Computed surface energy and work function: films with (110) faces

This page collects calculated surface energy and work function for 18 films with (110) faces. The calculations were carried out in VASP at the r2SCAN level.

```
crystal        crystal structure    film  surface energy (J/m²)  work function (eV)
Ra(110)                      bcc   7.2 Å                  0.274               2.257
ZrTiN2(110)               P4/mmm   4.4 Å                  1.479               2.473
SrCd(110)              CsCl type   8.4 Å                  0.588               2.826
HfTaNbC3(110)               I4mm   6.7 Å                  1.593               3.290
In4Au(110)                  Ccce   8.5 Å                  0.553               4.044
SnSe(110)              rock salt  14.7 Å                  0.344               4.197
NbAlCo2(110)              P4/mmm   3.9 Å                  2.316               4.201
AuSn4(110)                  Ccce  11.5 Å                  0.432               4.235
MgGaNi2(110)             Heusler   6.2 Å                  1.365               4.369
V2In(110)                 I4/mmm   6.7 Å                  1.980               4.466
InNi(110)              CsCl type   8.8 Å                  0.999               4.529
Ta2NbIr(110)             Heusler   6.8 Å                  2.759               4.570
TaNbRu2(110)              P4/mmm  10.7 Å                  2.534               4.591
TiTa4Mo5(110)             P4/mmm   4.5 Å                  2.789               4.596
TaAlCo2(110)             Heusler   4.2 Å                  2.653               4.647
NiIrSiGe(110)               Pmm2   6.8 Å                  1.019               4.728
BeNi(110)              CsCl type   3.7 Å                  2.572               5.013
CaB6(110)                  Pm-3m  11.7 Å                  3.140               5.160
```

The work function of CaB6(110), 5.160 eV, is the largest value in the table. At the other end, 2.257 eV is obtained for Ra(110). When the crystals are compared by work function, those with the larger values are mostly found to have a higher surface energy too. This does not hold for every pair. AuSn4(110) has a larger work function than ZrTiN2(110) (4.235 eV against 2.473 eV), but a lower surface energy (0.432 J/m² against 1.479 J/m²). The tendency is also broken by NiIrSiGe(110) and NbAlCo2(110). With 4.728 eV, the work function of NiIrSiGe(110) is larger than the 4.201 eV of NbAlCo2(110), whereas its surface energy of 1.019 J/m² is lower than the 2.316 J/m² of NbAlCo2(110). Although the work function is nearly the same for InNi(110) (4.529 eV) and TiTa4Mo5(110) (4.596 eV), their surface energy is not: 0.999 J/m² for InNi(110), 2.789 J/m² for TiTa4Mo5(110).